**Computed band gap and electron affinity for films with (010) faces**

In the following table, 11 films with (010) faces are compared by their band gap and electron affinity, as calculated with PBE+D3 in CP2K 2026.2. For the relaxation of the structures, which was done first, PBE was used.

| crystal | crystal structure | film | band gap (eV) | electron affinity (eV) |
|---|---|---|---|---|
| BaCa2F6(010) | Immm | 8.7 Å | 5.0 | 2.07 |
| SiCO4(010) | Cc | 7.8 Å | 5.6 | 2.95 |
| BaSeS(010) | Cc | 9.9 Å | 1.1 | 3.26 |
| GaInAsP(010) | Cm | 4.1 Å | 1.9 | 3.65 |
| Al2Ga2InAs5(010) | Cm | 4.1 Å | 1.7 | 3.67 |
| Cd3HgSe2S2(010) | Cm | 4.3 Å | 2.1 | 3.88 |
| SiO2(010) | Pna2_1 | 10.7 Å | 4.0 | 4.10 |
| Al5Ga5In5As9P6(010) | – | 10 Å, P at the surface | 0.8 | 4.31 |
| CuSbS2(010) | Pnma | 7.7 Å | 0.7 | 4.34 |
| GaInS3(010) | Cm | 5.8 Å | 1.9 | 4.35 |
| Ag2O3(010) | Fdd2 | 12.9 Å | 0.2 | 6.74 |

At 6.74 eV, Ag2O3(010) has the largest electron affinity in the table, and BaCa2F6(010), at 2.07 eV, has the smallest. A larger electron affinity tends to go with a smaller band gap, although the relation is not strict. Against this tendency, the band gap of SiO2(010) is larger than that of BaSeS(010), 4.0 eV as opposed to 1.1 eV, even though SiO2(010) has the larger electron affinity of the two (4.10 eV as opposed to 3.26 eV). GaInS3(010) likewise departs from the trend. Its electron affinity (4.35 eV) is larger than that of Al5Ga5In5As9P6(010) (4.31 eV), while its band gap, at 1.9 eV, is larger than the 0.8 eV of Al5Ga5In5As9P6(010).